Calculated lattice parameter c, band gap and elastic constant C12 for crystals of space group P-4m2 that contain carbon

This brief covers 8 crystals of space group P-4m2 that contain carbon. The lattice parameter c, band gap and elastic constant C12 in the table come from my PBE calculations in VASP 6.6.1. The column for mean atomic mass is derived from each formula, not computed.

```
crystal  c (Å)  band gap (eV)  C12 (GPa)  mean atomic mass (u)
Si3C     5.026           0.00       81.1                 24.07
NbSiC2   4.827           0.00       80.9                 36.25
HfSiC2   4.821           0.00       58.9                 57.65
MoSiC2   4.810           0.00      105.0                 37.01
SnC3     4.671           0.24       46.8                 38.69
TiSiC2   4.639           0.43       61.5                 24.99
GeC3     4.254           1.39       34.1                 27.17
SiC3     4.112           1.34       21.7                 16.03
```

For elastic constant C12, the range runs from 21.7 GPa for SiC3 up to 105.0 GPa for MoSiC2. Crystals with a larger band gap mostly have a lower elastic constant C12, though not in every case. Compare TiSiC2 with HfSiC2: TiSiC2 has the larger band gap (0.43 eV versus 0.00 eV), but an elastic constant C12 (61.5 GPa) that is higher than that of HfSiC2 (58.9 GPa). Down the group, the elastic constant C12 grows step by step: SiC3 21.7 GPa, GeC3 34.1 GPa, SnC3 46.8 GPa.